Table of volumes per atom for crystals of space group P2_1/m

Listed below are 11 crystals of space group P2_1/m with their volumes per atom, as calculated with PBEsol in VASP 6.6.1. The mean atomic mass came from the formula alone and needed no calculation.

```
crystal  mean atomic mass (u)  volume per atom (Å³)
K                        39.1                 73.82
Bi                      209.0                 33.41
Sb                      121.8                 28.82
MoTe2                   117.0                 24.70
Ge                       72.6                 22.82
WS2                      82.7                 19.63
TiS3                     36.0                 18.14
Al                       27.0                 16.67
TiNi                     53.3                 13.25
TiO2                     26.6                 11.31
LiH                       4.0                  9.14
```

K showed the largest volume per atom in the table (73.82 Å³), while the smallest volume per atom, 9.14 Å³, was found for LiH. Crystals with a larger volume per atom tended to have a higher mean atomic mass as well. The tendency did not hold for K and MoTe2. With a larger volume per atom (73.82 Å³ against 24.70 Å³), K nevertheless had the lower mean atomic mass of the two (39.1 u against 117.0 u).